Calculated effective electron mass and band gap of crystals that contain oxygen

Calculations with SCAN in VASP have given us the effective electron mass and band gap of 6 crystals that contain oxygen, which are set out in the table below. Structural relaxation had already been carried out with HSE06 before these values were calculated. Unlike the other columns, the mean atomic mass was not calculated but taken from the formula of each crystal.

| crystal | structure | electron mass (mₑ) | mean atomic mass (u) | band gap (eV) |
|---|---|---|---|---|
| Na2InH4O4F | P4/nmm | 0.536 | 20.65 | 3.75 |
| Na2InH4ClO4 | P4/nmm | 0.472 | 22.02 | 4.00 |
| YVO4 | I4_1/amd | 1.150 | 33.97 | 3.35 |
| BaCaGaRuO6 | F-43m | 1.140 | 44.42 | 0.82 |
| BaCaInRuO6 | F-43m | 1.623 | 48.93 | 1.10 |
| Ba2YTaO6 | C2/m | 0.655 | 64.05 | 4.07 |

The largest effective electron mass in the table belongs to BaCaInRuO6 (1.623 mₑ), and the smallest to Na2InH4ClO4 (0.472 mₑ). There is a general tendency for the effective electron mass to be smaller where the band gap is larger, even if not every crystal follows it. The comparison between YVO4 and BaCaGaRuO6 runs the other way. Although the band gap of YVO4 is larger, at 3.35 eV against 0.82 eV, its effective electron mass is larger, at 1.150 mₑ against 1.140 mₑ.